### Crystals that contain lanthanum: formation energy and transverse speed of sound

This page gathers formation energy and transverse speed of sound for 19 crystals that contain lanthanum. None of these numbers are measured. They come from PET-OMat-S calculations run in UPET.

| crystal | structure | formation energy (eV/atom) | transverse speed of sound (km/s) |
|---|---|---|---|
| La3LuS4 | Pm-3m | −2.031 | 2.170 |
| La2BiSb | R-3m | −1.149 | 1.863 |
| LaBi | rock salt | −1.033 | 1.704 |
| La4Ga2N5 | C2/m | −0.981 | 2.359 |
| NaLi2LaP2 | P-3m1 | −0.943 | 3.464 |
| LaCuPt4 | Cmmm | −0.727 | 1.998 |
| La5Sn3 | P6_3/mcm | −0.709 | 1.884 |
| LaNiBi | half-Heusler | −0.671 | 2.053 |
| LaAlGaAu3 | P2/m | −0.634 | 1.775 |
| Th2LaCd3Ir3 | Amm2 | −0.600 | 1.584 |
| LaAlAu3Si | P2/m | −0.562 | 1.870 |
| LaCdGe | P-6m2 | −0.528 | 2.313 |
| LaY3Al8 | I-42d | −0.526 | 3.666 |
| LaPb3 | Cu3Au type | −0.443 | 1.320 |
| LiLaNi | P-62m | −0.164 | 1.812 |
| LaPr3Mg8 | P-4m2 | −0.107 | 1.963 |
| LaSc7 | P-6m2 | 0.044 | 2.502 |
| La7Sc | P-6m2 | 0.055 | 1.184 |
| LaVMo2 | P2/m | 0.446 | 1.941 |

We do not see any clear link between transverse speed of sound and formation energy for these crystals. The highest formation energy in the table belongs to LaVMo2 (0.446 eV/atom). The lowest formation energy belongs to La3LuS4 (−2.031 eV/atom).

A calculated crystal is not always one that can be made. Some of the crystals here exist only on paper, and calculations like these cannot settle the question.